# Table: net spin moment per atom and density of states near the Fermi level of films that contain palladium

Entries: 7 films that contain palladium. Columns: net spin moment per atom and density of states near the Fermi level, as calculated with PBEsol in SIESTA. These calculations use structures previously relaxed with PBE.

```json
[
  {"crystal": "FePd(11-20)", "crystal structure": "R-3m", "film": "5.4 Å", "net moment per atom (μB)": 1.69, "DOS within 0.2 eV of the Fermi level (states/eV per atom)": 0.87},
  {"crystal": "Fe3Pd2Pt(110)", "crystal structure": "P4/mmm", "film": "5.8 Å", "net moment per atom (μB)": 1.77, "DOS within 0.2 eV of the Fermi level (states/eV per atom)": 0.93},
  {"crystal": "Co2Ni2PdPt(001)", "crystal structure": "–", "film": "13 Å, Pd at the surface", "net moment per atom (μB)": 0.98, "DOS within 0.2 eV of the Fermi level (states/eV per atom)": 1.31},
  {"crystal": "Co2Pd(10-10)", "crystal structure": "P6_3/mmc", "film": "14.5 Å", "net moment per atom (μB)": 1.38, "DOS within 0.2 eV of the Fermi level (states/eV per atom)": 1.31},
  {"crystal": "Co2PdPt(110)", "crystal structure": "Pmmm", "film": "4.4 Å", "net moment per atom (μB)": 1.21, "DOS within 0.2 eV of the Fermi level (states/eV per atom)": 1.38},
  {"crystal": "NiPd(11-20)", "crystal structure": "R-3m", "film": "9.4 Å", "net moment per atom (μB)": 0.52, "DOS within 0.2 eV of the Fermi level (states/eV per atom)": 1.73},
  {"crystal": "Ni3Pd2(001)", "crystal structure": "Immm", "film": "20.3 Å", "net moment per atom (μB)": 0.56, "DOS within 0.2 eV of the Fermi level (states/eV per atom)": 1.77}
]
```

The net spin moment per atom is largest for Fe3Pd2Pt(110) and smallest for NiPd(11-20), at 1.77 μB and 0.52 μB. In most cases a larger net spin moment per atom comes with a lower density of states near the Fermi level. The comparison between Fe3Pd2Pt(110) and FePd(11-20) breaks the pattern. The net spin moment per atom is 1.77 μB for Fe3Pd2Pt(110) and 1.69 μB for FePd(11-20), but the density of states near the Fermi level of Fe3Pd2Pt(110), 0.93 states/eV per atom, is higher than the 0.87 states/eV per atom found for FePd(11-20). The mean net spin moment per atom is 0.69 μB among the 3 crystals that contain nickel and 1.51 μB among the rest.